The table below lists the densities of states near the Fermi level of 17 crystals of space group P3m1, which I calculated with PBEsol in SIESTA. The geometries came from an earlier relaxation with PBE. The mean atomic mass did not need a calculation and simply followed from the chemical formula.

```
crystal     DOS within 0.2 eV of the Fermi level (states/eV per atom)  mean atomic mass (u)
Al5NiPt4                                                        0.407                    97
Ti3NbAl2C2                                                      0.349                    39
SnC                                                             0.104                    65
Al2Ga2PN3                                                       0.058                    33
Li2ZnSi3                                                        0.198                    27
La2InAu2Ge                                                      0.669                   143
GaInBi2                                                         0.086                   151
Ga2PN                                                           0.085                    46
Al2Ga2SbN3                                                      0.151                    45
NbAlN2                                                          0.434                    37
Ti3WCN3                                                         0.657                    48
TaSiC2                                                          0.220                    58
AlGa3Sb3As                                                      0.036                    85
Al3NiPt                                                         0.213                    67
GaInAsN                                                         0.303                    68
Al2Ga2AsN3                                                      0.139                    39
PdPtSi                                                          0.281                   110
```

La2InAu2Ge had the highest density of states near the Fermi level in the table (0.669 states/eV per atom), and AlGa3Sb3As had the lowest density of states near the Fermi level (0.036 states/eV per atom). Plotting the density of states near the Fermi level against the mean atomic mass for these crystals gave no clear pattern.